Tin-doped crystals that contain selenium: distance to the site's neighbours and substitution energy

For 11 tin-doped crystals that contain selenium, the distance to the site's neighbours and substitution energy were calculated with PBE+D3(BJ), using VASP 6.6.1, and are given in the following table.

```
crystal       crystal structure                      defect  mean distance to neighbours (Å)  substitution energy (eV)
Bi4Se3                     R-3m  Sn-doped, cell of 28 atoms                            2.988                      −0.2
Sb4SeS5                      Cm  Sn-doped, cell of 30 atoms                            2.792                      −0.2
Al3Ga5Se8                  P3m1  Sn-doped, cell of 48 atoms                            2.702                       1.7
Al2SeS                    P-6m2  Sn-doped, cell of 32 atoms                            2.582                       1.7
In4TeSe2S                  P3m1  Sn-doped, cell of 32 atoms                            2.778                       1.0
MoSeS                      C2/m  Sn-doped, cell of 24 atoms                            2.600                       4.8
Bi2Sb2Te5Se                  Cm  Sn-doped, cell of 30 atoms                            3.111                       0.1
Hf3Se5S                    P3m1  Sn-doped, cell of 36 atoms                            2.670                       3.6
Sb4Te3Se3                   P-1  Sn-doped, cell of 30 atoms                            3.011                      −0.3
Bi2Sb2Te3Se3                R3m  Sn-doped, cell of 30 atoms                            2.933                       0.1
Al4Te2SeS                  P3m1  Sn-doped, cell of 32 atoms                            2.687                       1.3
```

With respect to the substitution energy, the extremes are Sn-doped MoSeS at 4.8 eV and Sn-doped Sb4Te3Se3 at −0.3 eV. A higher substitution energy goes, as a rule, with a smaller distance to the site's neighbours. The tendency does not hold for Sn-doped Bi2Sb2Te5Se and Sn-doped Bi4Se3. With a substitution energy of 0.1 eV, Sn-doped Bi2Sb2Te5Se exceeds Sn-doped Bi4Se3 (−0.2 eV), but the distance to the site's neighbours of Sn-doped Bi2Sb2Te5Se, 3.111 Å, is larger than that of Sn-doped Bi4Se3, 2.988 Å. The 4 crystals that contain antimony have a mean substitution energy of −0.1 eV. For the remaining crystals the mean is 2.0 eV. All defects considered are neutral. Their energies are given for exchange of atoms with the pure elements.